Crystals that contain palladium: net spin moment per atom and degree of spin polarisation near the Fermi level

The table lists net spin moment per atom and degree of spin polarisation near the Fermi level for 14 crystals that contain palladium, calculated with AM05 in SIESTA. The calculations use structures relaxed previously with PBE. Unlike the other columns, the mean atomic mass is fixed by the formula alone.

```
crystal       structure  net moment per atom (μB)  mean atomic mass (u)  degree of spin polarisation (%)
In2CoAu6Pd         P3m1                     0.174                157.68                             53.5
NiAu2Pd2Pt3        Fmm2                     0.166                156.34                             41.7
CoNiPdPt           Cmmm                     0.816                104.78                             62.9
CrNiPdPt           Cmmm                     0.580                103.05                             44.4
CoPd3        Cu3Au type                     0.789                 94.55                             69.8
VPd3         Cu3Au type                     0.318                 92.55                             88.7
FeCoPd2           I-4m2                     1.358                 81.90                             73.6
FePd             P4/mmm                     1.663                 81.13                             63.6
FePd               R-3m                     1.625                 81.13                             69.6
FeCoPd             I4mm                     1.629                 73.73                             67.0
Ni3Pd        Cu3Au type                     0.604                 70.62                             79.2
Co3Pd3Si2Ge         P-6                     0.203                 69.43                             47.8
MnFeNi5Pd          Amm2                     1.215                 63.83                             43.3
Mn2Fe2Ni3Pd        Pmmm                     1.829                 63.01                             46.4
```

The degree of spin polarisation near the Fermi level is highest for VPd3 (88.7 %) and lowest for NiAu2Pd2Pt3 (41.7 %). No consistent trend links net spin moment per atom and degree of spin polarisation near the Fermi level in these data. Crystals that contain platinum (3 in the table) average 49.7 % in degree of spin polarisation near the Fermi level, while the others average 63.9 %.